Below are 12 point defects in crystals that contain lithium with their change in volume per atom, maximum atomic spin moment, gap between filled and empty levels and distance to the site's neighbours. All values are calculated: r2SCAN, run in VASP 6.6.1.

```
crystal     crystal structure                      defect  change in volume (%)  max. spin moment of an atom (μB)  gap between filled and empty levels (eV)  mean distance to neighbours (Å)
KLiNb2O6                   C2  Zr-doped, cell of 30 atoms                  3.28                              0.43                                       1.4                           2.0829
LiInS2                  I-42d                    6.25% Sb                  2.40                              0.34                                       0.8                           2.7803
LiLa2FeO6                 R-3  Ir-doped, cell of 40 atoms                  2.08                              2.50                                       0.0                           1.9550
Li2Ti6O13                C2/m                     7.69% N                  1.23                              0.54                                       0.5                           2.0843
Li2SiO3                Cmc2_1  Al-doped, cell of 36 atoms                  1.12                              0.36                                       0.4                           1.7450
LiO                  P6_3/mmc   N-doped, cell of 32 atoms                  1.04                              0.47                                       0.0                           1.4273
Li3NbO4                 I-43m   N-doped, cell of 32 atoms                  0.82                              0.51                                       1.1                           2.2885
LiAsO3                    R-3   N-doped, cell of 40 atoms                  0.54                              0.61                                       2.2                           1.9525
LiNbO3                    R3c                    12.5% Si                 −0.53                              0.40                                       0.1                           1.8145
Li2NbMn3O8               C2/m  Mg-doped, cell of 28 atoms                 −1.10                              3.63                                       0.0                           2.0757
LiNbO2               P6_3/mmc                      25% Ti                 −1.45                              0.79                                       0.1                           2.0715
LiIO3                    P6_3  Sn-doped, cell of 30 atoms                 −9.52                              0.18                                       0.0                           2.0310
```

Mg-doped Li2NbMn3O8 has the largest maximum atomic spin moment in the table, 3.63 μB. Sn-doped LiIO3 has the smallest, 0.18 μB. There is no obvious link between the maximum atomic spin moment and the gap between filled and empty levels in these data.